The table we put together listed the lattice parameter c, volume per atom and density of 13 crystals of the NiAs type, all calculated with MACE-MPA-0 in MACE 0.3.16.

\begin{tabular}{lrrr}
\hline
crystal & c (Å) & volume per atom (Å³) & density (g/cm³) \\
\hline
NiBi & 5.2980 & 19.941 & 11.1 \\
HgS & 6.6573 & 22.040 & 8.8 \\
InBi & 7.6193 & 31.787 & 8.5 \\
FeSb & 5.1475 & 17.686 & 8.3 \\
ZrSe & 7.3283 & 20.136 & 7.0 \\
ZnTe & 6.7034 & 24.176 & 6.6 \\
MnAs & 5.5886 & 16.503 & 6.5 \\
GeSb & 7.0266 & 25.234 & 6.4 \\
ZrS & 6.9759 & 17.716 & 5.8 \\
CrP & 5.8275 & 12.430 & 5.5 \\
SrO & 6.2682 & 17.495 & 4.9 \\
GaP & 6.1553 & 17.072 & 4.9 \\
MnS & 6.0413 & 16.939 & 4.3 \\
\hline
\end{tabular}

The largest volume per atom in the table belonged to InBi (31.787 Å³), and the smallest volume per atom belonged to CrP (12.430 Å³). On the whole, volume per atom and lattice parameter c moved together here. Where the volume per atom was larger, the lattice parameter c was mostly larger. NiBi and GaP were among the cases that broke the trend. With 19.941 Å³, NiBi had a volume per atom that was larger than the 17.072 Å³ of GaP, and still its lattice parameter c of 5.2980 Å was smaller than the 6.1553 Å of GaP. With almost equal volumes per atom (17.686 Å³ for FeSb, 17.495 Å³ for SrO), the two still differed clearly in lattice parameter c, 5.1475 Å against 6.2682 Å.